## Band gap and formation energy of crystals that contain tin

This brief collects calculated values of band gap and formation energy for 8 crystals that contain tin. All calculations were done with optB88-vdW in SIESTA.

```
crystal              band gap (eV)  formation energy (eV/atom)
Zn2SnO4 (Cmmm)                0.27                       -1.66
Ag3Sn (Pmmn)                  0.00                        0.01
ZnSnSe2 (Imma)                0.00                       -0.27
ZnCdSnO4 (Imma)               0.28                       -1.68
Ba2ZrSnO6 (Fm-3m)             3.43                       -3.21
Si5Sn7 (C2)                   0.00                        0.13
MoSnS4 (P-6m2)                0.00                       -0.68
Ta2Sn2Pb4O13 (Imm2)           1.43                       -2.14
```

Taking only the 4 crystals that contain oxygen, the band gap averages 1.35 eV. The remaining crystals average 0.00 eV. On the whole, the formation energy and the band gap move in opposite directions: a higher formation energy mostly goes with a smaller band gap.